### Table of ionisation energy and electron affinity for single layers

The following table holds the ionisation energy and electron affinity of 7 single layers. The values come from calculations in CP2K 2026.2 with PBE+D3.

| crystal | ionisation energy (eV) | electron affinity (eV) |
|---|---|---|
| Bi2Te3 | 5.5 | 4.5 |
| CdCl2 | 8.1 | 4.2 |
| GaN | 5.3 | 3.1 |
| Bi2Se3 | 6.0 | 5.1 |
| Sb4Se5S | 5.9 | 4.9 |
| Mg2ZnCl6 | 8.2 | 3.5 |
| Bi2S3 | 6.7 | 5.6 |

In this set, the electron affinity does not follow the ionisation energy in any clear way. The electron affinity is largest for Bi2S3, at 5.6 eV, and smallest for GaN, at 3.1 eV. The mean electron affinity is 5.1 eV among the 3 crystals that contain bismuth and 3.9 eV among the others.